The table lists formation energy, mean nearest-neighbour distance, shear modulus and bulk modulus for 9 crystals that contain hafnium. All values were calculated with PET-OMat-S in UPET 0.3.1.

| crystal | formation energy (eV/atom) | mean nearest-neighbour distance (Å) | shear modulus (GPa) | bulk modulus (GPa) |
|---|---|---|---|---|
| HfTaNbC3 (Imm2) | -0.75 | 2.26 | 180.5 | 276 |
| Hf3TiMo8 (P-4m2) | -0.12 | 2.80 | 59.7 | 197 |
| HfCoPdSi2 (Cmme) | -0.70 | 2.41 | 70.9 | 170 |
| HfMn3Fe3Si5Ge (P1) | -0.45 | 2.43 | 103.9 | 161 |
| Hf2Ti5IrSi8 (Pm) | -0.69 | 2.51 | 79.8 | 152 |
| HfTiSiGe (Pm) | -0.67 | 2.58 | 75.8 | 137 |
| MgHf4ZnI2N6 (I4/mmm) | -1.16 | 2.30 | 57.2 | 112 |
| HfAlPd (half-Heusler) | -0.53 | 2.68 | 10.0 | 108 |
| Hf2Si2PI (P4mm) | -0.59 | 2.70 | 51.3 | 80 |

Hf3TiMo8 has the highest formation energy in the table, -0.12 eV/atom. MgHf4ZnI2N6 has the lowest formation energy, -1.16 eV/atom. A larger mean nearest-neighbour distance mostly goes with a higher formation energy in this table. Compare HfTiSiGe with HfMn3Fe3Si5Ge. HfTiSiGe has the larger mean nearest-neighbour distance (2.58 Å against 2.43 Å), but its formation energy is lower (-0.67 eV/atom against -0.45 eV/atom).